Using VASP 6.6.1 with LDA, the maximum atomic spin moment and density of states near the Fermi level were calculated for 8 crystals that contain sulfur. The table below shows what came out. These calculations did not relax the structures themselves. The structures had already been relaxed with rVV10. The mean atomic mass in the table comes from the formula of each crystal, not from the calculations.

| crystal | structure | mean atomic mass (u) | max. spin moment of an atom (μB) | DOS within 0.2 eV of the Fermi level (states/eV per atom) |
|---|---|---|---|---|
| CrS2 | CdI2 type | 38.71 | 2.26 | 0.76 |
| NbFeSe2S2 | P-6m2 | 61.80 | 1.55 | 0.74 |
| TaFeSe2S2 | P-6m2 | 76.48 | 1.54 | 0.70 |
| VPtSe2S2 | C2/m | 78.01 | 1.11 | 0.46 |
| Pt2MoS6 | C2/m | 75.39 | 0.95 | 0.53 |
| ReSnSe2S2 | Cm | 87.83 | 0.59 | 0.68 |
| TiGaS2Br2 | Pmm2 | 56.92 | 0.49 | 0.66 |
| PtMoSeS3 | Pm | 77.70 | 0.00 | 0.35 |

The maximum atomic spin moment spans a range from 0.00 μB for PtMoSeS3 up to 2.26 μB for CrS2. These are the smallest and largest values in the table. The maximum atomic spin moment and the density of states near the Fermi level tend to go together here. In most cases, a crystal whose maximum atomic spin moment is larger also has a density of states near the Fermi level that is higher, although there can be exceptions. VPtSe2S2 does not follow this pattern. Its maximum atomic spin moment of 1.11 μB is larger than the 0.59 μB of ReSnSe2S2, yet its density of states near the Fermi level, 0.46 states/eV per atom, is lower than that of ReSnSe2S2 (0.68 states/eV per atom).